Using the unnamed code with r2SCAN, I calculated the outward shift of the neighbours, maximum shift of a host atom, defect formation energy and density of states near the Fermi level of 7 molybdenum vacancies in crystals that contain nitrogen, as listed below.

| crystal | crystal structure | defect | mean outward shift of neighbours (Å) | max. shift of a host atom (Å) | defect formation energy (eV) | DOS within 0.4 eV of the Fermi level (states/eV per atom) |
|---|---|---|---|---|---|---|
| CrMoCN | P-6m2 | Mo vacancy, cell of 31 atoms | 0.002 | 0.083 | 2.7 | 0.367 |
| RuMo2N3 | Cmc2_1 | Mo vacancy (site 2 of 2), cell of 35 atoms | -0.009 | 0.231 | 1.0 | 0.479 |
| WMo7N8 | Pmm2 | Mo vacancy (site 5 of 5), cell of 31 atoms | 0.003 | 0.098 | -0.1 | 0.371 |
| MoN | P6_3mc | Mo vacancy (site 2 of 2), cell of 31 atoms | 0.004 | 0.126 | 0.1 | 0.400 |
| WMoN2 | P3m1 | Mo vacancy, cell of 35 atoms | 0.062 | 0.297 | 1.3 | 0.491 |
| TiMo7N8 | P3m1 | Mo vacancy (site 1 of 3), cell of 31 atoms | 0.005 | 0.162 | 1.2 | 0.414 |
| VMoN2 | P6_3/mmc | Mo vacancy, cell of 31 atoms | 0.040 | 0.173 | 2.3 | 0.483 |

Crystals with a higher density of states near the Fermi level mostly had a larger maximum shift of a host atom as well. This did not hold for the Mo vacancy in VMoN2 compared with the Mo vacancy in RuMo2N3. With a higher density of states near the Fermi level of 0.483 states/eV per atom against 0.479 states/eV per atom, the Mo vacancy in VMoN2 still had a smaller maximum shift of a host atom, 0.173 Å against 0.231 Å. Of all the crystals in the table, the Mo vacancy in WMoN2 came out with the highest density of states near the Fermi level, 0.491 states/eV per atom, while the Mo vacancy in CrMoCN came out with the lowest density of states near the Fermi level, 0.367 states/eV per atom.

Defect energies were computed for neutral defects, with atoms exchanged with the pure elements.